### Band gaps of crystals of space group R-3m that contain oxygen

The table below lists the band gaps of 12 crystals of space group R-3m that contain oxygen, as calculated with PW91 in GPAW. Relaxation of the crystal structures had been carried out beforehand with PBE. The column giving the mean atomic mass follows from the formula and therefore carries no computational uncertainty.

| crystal | mean atomic mass (u) | band gap (eV) |
|---|---|---|
| TiSiO4 | 23.3 | 3.254 |
| Li2MgMn3O8 | 23.6 | 0.976 |
| LiNiO2 | 24.4 | 0.000 |
| LiCoO2 | 24.5 | 1.073 |
| Li3FeNi3O8 | 25.4 | 0.000 |
| Na2MgMn3O8 | 25.9 | 1.061 |
| Li2VCo3O8 | 26.4 | 0.255 |
| SiGeO4 | 27.5 | 3.650 |
| Li3Ni3RuO8 | 28.4 | 0.000 |
| Li2NbCo3O8 | 29.4 | 0.871 |
| Li2Co3SbO8 | 31.5 | 0.825 |
| Li2TaCo3O8 | 35.7 | 0.954 |

Comparing the band gap with the mean atomic mass across the table reveals no evident trend. A mean band gap of 0.550 eV is found for the 9 entries that contain lithium, compared with 2.655 eV for the rest of the table. In the series Li2VCo3O8 0.255 eV, Li2NbCo3O8 0.871 eV, Li2TaCo3O8 0.954 eV, in which one element is replaced by the next member of its group, the band gap increases at every step.